This table holds calculated values, not measured ones: the maximum atomic spin moment, distance to the site's neighbours, maximum gap near the Fermi level and change in volume per atom of 6 fluorine-doped crystals, obtained with LDA in VASP 6.6.1.

```
crystal,crystal structure,defect,max. spin moment of an atom (μB),mean distance to neighbours (Å),max. gap near the Fermi level (eV),change in volume (%)
Mg2TiO4,P4_122,"F-doped, cell of 28 atoms",0.37,2.11,3.36,0.6
Rb3TaO8,I-42m,"F-doped, cell of 24 atoms",0.25,2.03,2.66,5.3
Sr2TiMnO6,Fm-3m,"F-doped, cell of 40 atoms",2.39,2.00,0.30,0.4
Si2N2O,Cmc2_1,"F-doped, cell of 30 atoms",0.12,1.86,3.98,2.2
SbPO5,C2/c,"F-doped, cell of 28 atoms",0.24,1.58,2.01,3.5
FeH2SO5,C2/c,"F-doped, cell of 36 atoms",3.41,1.26,0.42,-4.1
```

As a tendency, the maximum gap near the Fermi level falls as the maximum atomic spin moment rises in this table. F-doped Mg2TiO4 and F-doped SbPO5 go against this: with 0.37 μB against 0.24 μB, F-doped Mg2TiO4 has the larger maximum atomic spin moment, while its maximum gap near the Fermi level (3.36 eV) is larger than that of F-doped SbPO5 (2.01 eV). I find the largest maximum gap near the Fermi level for F-doped Si2N2O, 3.98 eV, and the smallest for F-doped Sr2TiMnO6, 0.30 eV.